Crystals that contain rubidium: band gaps

This table holds calculated values of band gaps for 13 crystals that contain rubidium. The calculations used HSE06 and were run in the unnamed code. Before these calculations, all structures were relaxed with a different method, PBE. No calculation was needed for the mean atomic mass, which follows from the formula.

```
crystal,structure,mean atomic mass (u),band gap (eV)
RbPH2O4,P2_1/m,22.81,6.7
Rb2SnF6,P-3m1,44.85,7.5
Rb2TiCl6,Fm-3m,47.94,3.5
RbF,rock salt,52.23,7.4
Rb2P3,Fmmm,52.77,1.4
CsRbNi2Cl6,P-6m2,54.85,4.2
RbTlSnF6,P3m1,58.06,6.2
Cs3RbPt2Cl12,P-4m2,72.21,3.4
RbKHo2S4,C2/m,72.83,3.3
Rb2As3,Fmmm,79.14,0.9
RbGeIBr2,P4/mmm,88.96,0.8
Rb2NiTe2,Immm,96.97,1.4
Cs2RbPb3I9,P-3m1,141.00,2.0
```

The table shows a tendency for the band gap to drop as the mean atomic mass rises. Compare Cs3RbPt2Cl12 and Rb2P3: the mean atomic mass is 72.21 u for Cs3RbPt2Cl12 and 52.77 u for Rb2P3, while the band gap is 3.4 eV and 1.4 eV. Against the tendency, the band gap of Cs3RbPt2Cl12 is larger. No crystal in the table exceeds the band gap of Rb2SnF6, and none falls below that of RbGeIBr2. Crystals that contain fluorine (3 in the table) reach a mean band gap of 7.0 eV, compared with 2.8 eV for the rest. With mean atomic masses of 52.23 u and 52.77 u, RbF and Rb2P3 are close in mean atomic mass. Their band gaps differ clearly, at 7.4 eV and 1.4 eV.